### Data for point defects in crystals that contain oxygen: density of states near the Fermi level and maximum atomic spin moment

Listed here are the density of states near the Fermi level and maximum atomic spin moment of 16 point defects in crystals that contain oxygen, each value calculated with PBEsol in SIESTA 5.4.2. I had relaxed the crystal structures with r2SCAN before these calculations.

| crystal | crystal structure | defect | DOS within 0.4 eV of the Fermi level (states/eV per atom) | max. spin moment of an atom (μB) |
|---|---|---|---|---|
| MnFe2O4 | spinel | Pt-doped, cell of 28 atoms | 0.87 | 4.49 |
| Fe2O3 | R-3c | 16.7% P | 0.68 | 3.08 |
| TiNbRu2O8 | Cmmm | H interstitial, cell of 25 atoms | 0.51 | 0.69 |
| VO2 | P4_2/mnm | La-doped, cell of 24 atoms | 0.40 | 1.70 |
| TaNbV2O8 | Cmm2 | O vacancy (site 1 of 4), cell of 23 atoms | 0.40 | 2.24 |
| Mn2ZnO6 | P-31m | Mn vacancy, cell of 26 atoms | 0.40 | 2.06 |
| Sr2TiFeO6 | Fm-3m | Ca-doped, cell of 40 atoms | 0.37 | 1.81 |
| Zn2CdCuO4 | P3m1 | 6.25% F | 0.36 | 0.00 |
| Y3TiO6 | P-62m | 8.33% P | 0.35 | 0.26 |
| NbCrO4 | I-4m2 | 12.5% N | 0.34 | 2.41 |
| Cu3Sn4O12 | Im-3 | 12.5% Ge | 0.34 | 0.17 |
| HfTi2VO8 | Cmm2 | O vacancy (site 4 of 4), cell of 23 atoms | 0.30 | 1.62 |
| SrCuO2 | P4/mmm | Cr-doped, cell of 32 atoms | 0.27 | 2.96 |
| Ba2NbFeO6 | P4/mmm | 8.33% Cl | 0.24 | 3.54 |
| La2BiO2 | I4/mmm | Mo-doped, cell of 25 atoms | 0.20 | 3.75 |
| Ba3FeBi2O9 | P-3m1 | O vacancy (next to 2 Bi), cell of 29 atoms | 0.16 | 3.26 |

Knowing the maximum atomic spin moment of a crystal in this table tells little about its density of states near the Fermi level. The density of states near the Fermi level of Pt-doped MnFe2O4, 0.87 states/eV per atom, is the highest in the table, and that of the O vacancy in Ba3FeBi2O9, 0.16 states/eV per atom, is the lowest.